Volume per atom and formation energy for crystals of space group Pm

Here are volume per atom and formation energy for 10 crystals of space group Pm. The calculations used PET-MAD-S 1.6 and were carried out in UPET.

| crystal | volume per atom (Å³) | formation energy (eV/atom) |
|---|---|---|
| YSc3Al2N6 | 11.6 | −1.77 |
| Cs2SnPbBr3Cl3 | 37.1 | −1.64 |
| Mg6Al3BS12 | 20.0 | −1.41 |
| HfSi3Ge2N8 | 11.9 | −0.89 |
| ZnCd3TeSe2S | 27.7 | −0.74 |
| AlGa2InAs4 | 24.2 | −0.44 |
| Si3Pb3N8 | 13.8 | 0.05 |
| Ge3Sn3N8 | 14.5 | 0.06 |
| Si2Sn | 24.6 | 0.14 |
| Si5Sn3C4 | 16.1 | 0.62 |

In this table, volume per atom and formation energy show no clear relation. The volume per atom ranges from 11.6 Å³ for YSc3Al2N6 to 37.1 Å³ for Cs2SnPbBr3Cl3.

Whether all of these crystals can be made is not shown by these calculations. Some have never been made.